Formation energy and mean nearest-neighbour distance across a set of crystals that contain tantalum

For 9 crystals that contain tantalum, the formation energy and mean nearest-neighbour distance were calculated with r2SCAN using VASP, and the results are collected in the following table. The mean atomic mass listed in the table is obtained from the formula, not from the calculations.

| crystal | structure | mean atomic mass (u) | formation energy (eV/atom) | mean nearest-neighbour distance (Å) |
|---|---|---|---|---|
| TaNb2WO8 | Cmm2 | 56.55 | -2.62 | 2.002 |
| TaV5N6 | P-62m | 43.31 | -1.27 | 2.056 |
| TaMoCN | P-6 | 75.73 | -0.56 | 2.071 |
| TaNb5N6 | P-6 | 60.79 | -1.39 | 2.086 |
| Ti3Ta3Al2C4 | P3m1 | 65.70 | -0.81 | 2.259 |
| TaVSe5 | Cmmm | 89.54 | -0.27 | 2.367 |
| Ta2NbP3 | P-6 | 91.29 | -0.47 | 2.430 |
| Ta3WSe8 | Cmmm | 113.20 | -0.56 | 2.520 |
| Ta4InTe4Se4 | F-43m | 128.07 | -0.65 | 2.609 |

The mean nearest-neighbour distance ranges from 2.002 Å for TaNb2WO8 to 2.609 Å for Ta4InTe4Se4. Sorting the crystals by mean atomic mass reveals a general tendency for the mean nearest-neighbour distance to be larger where the mean atomic mass is higher. A counterexample is provided by TaNb2WO8, whose mean atomic mass of 56.55 u is higher than the 43.31 u of TaV5N6, while its mean nearest-neighbour distance of 2.002 Å is smaller than that of TaV5N6, which is 2.056 Å.